The table lists the Young's modulus, volume per atom and density of 11 crystals of space group Cm, calculated with EAM in LAMMPS 22 Jul 2025.

| crystal | Young's modulus (GPa) | volume per atom (Å³) | density (g/cm³) |
|---|---|---|---|
| TaWMo3 | 305.74 | 16.093 | 13.5 |
| CoNi4Cu | 185.54 | 11.171 | 8.9 |
| NiPd2Pt2 | 182.54 | 13.996 | 15.7 |
| Ni2PdPt2 | 157.41 | 13.182 | 15.5 |
| Fe2NiPdPt2 | 147.47 | 12.841 | 14.4 |
| Fe3CoNi3 | 139.32 | 11.232 | 8.5 |
| FeCo2Pd3 | 129.78 | 13.187 | 10.3 |
| Al2CoPd6 | 127.99 | 14.749 | 9.4 |
| Fe6CoNi2Pd2Pt | 127.21 | 12.237 | 10.4 |
| Co2CuAg | 108.71 | 13.096 | 9.2 |
| TaAgPt3 | 77.34 | 15.888 | 18.3 |

The volume per atom does not follow the Young's modulus in any clear way here. Almost the same Young's modulus (185.54 GPa for CoNi4Cu, 182.54 GPa for NiPd2Pt2) goes with a clearly different volume per atom (11.171 Å³ against 13.996 Å³). The Young's modulus ranges from 77.34 GPa for TaAgPt3 to 305.74 GPa for TaWMo3.